## Status of the linear thermal expansion coefficient at 300 K and mean nearest-neighbour distance calculations for crystals that contain aluminium

The table below lists the linear thermal expansion coefficient at 300 K and mean nearest-neighbour distance I have calculated so far for 11 crystals that contain aluminium, using r2SCAN in VASP 6.6.1.

\begin{tabular}{lrrr}
\hline
crystal & structure & linear thermal expansion at 300 K (×10⁻⁶/K) & mean nearest-neighbour distance (Å) \\
\hline
Al2Ru & Fddd & 7.7 & 2.57 \\
AlIn4P5 & I-4m2 & 3.9 & 2.50 \\
Al2Cu & antifluorite & 11.3 & 2.48 \\
AlAs & P4\_2/mnm & 4.1 & 2.44 \\
Ti3AlN4 & Pm-3m & 7.5 & 2.10 \\
Zr2AlB6 & R-3m & 6.6 & 2.01 \\
ZrAl2B6 & R-3m & 9.9 & 1.99 \\
AlBiO3 & R3c & 7.3 & 1.96 \\
AlInO3 & R3c & 5.4 & 1.93 \\
AlGa3O6 & R3 & 6.1 & 1.90 \\
Al3GaO6 & R3 & 5.5 & 1.87 \\
\hline
\end{tabular}

Knowing the mean nearest-neighbour distance of a crystal here tells me little about its linear thermal expansion coefficient at 300 K. I compared Zr2AlB6 and ZrAl2B6, whose mean nearest-neighbour distance is almost the same at 2.01 Å and 1.99 Å. Their linear thermal expansion coefficient at 300 K, however, is clearly different, 6.6 ×10⁻⁶/K for the first and 9.9 ×10⁻⁶/K for the second.